### Degree of spin polarisation near the Fermi level, volume per atom and maximum atomic spin moment of crystals that contain copper

The table below collects the degree of spin polarisation near the Fermi level, volume per atom and maximum atomic spin moment for 8 crystals that contain copper, computed with PBEsol in Quantum ESPRESSO 7.5. Mean atomic mass is different: there is no calculation behind it, just the chemical formula.

| crystal | mean atomic mass (u) | degree of spin polarisation (%) | volume per atom (Å³) | max. spin moment of an atom (μB) |
|---|---|---|---|---|
| Cs2CuF6 (Fm-3m) | 49 | 99.9 | 19.2 | 0.49 |
| Co3Ni3Cu2 (P-4m2) | 60 | 73.7 | 10.6 | 1.76 |
| CoCu3 (Pmm2) | 62 | 58.2 | 11.1 | 1.53 |
| Mn3Cu3Sb2P (P3m1) | 70 | 25.3 | 16.6 | 3.75 |
| Co2CuAg (P-6m2) | 72 | 71.1 | 12.4 | 1.77 |
| CoCu2Ag (Pmm2) | 73 | 62.3 | 12.6 | 1.61 |
| Ni2Cu2Ir (I4/mmm) | 87 | 49.2 | 11.6 | 0.56 |
| CoCuPt2 (P-6m2) | 128 | 60.3 | 13.2 | 1.98 |

If we look down the volume per atom column, Cs2CuF6 has the largest volume per atom, 19.2 Å³, while Co3Ni3Cu2 has the smallest volume per atom, 10.6 Å³. As for maximum atomic spin moment and volume per atom, I can't see a clear link between them in these numbers. The 5 crystals that contain cobalt have a mean volume per atom of 12.0 Å³, and the rest a mean of 15.8 Å³.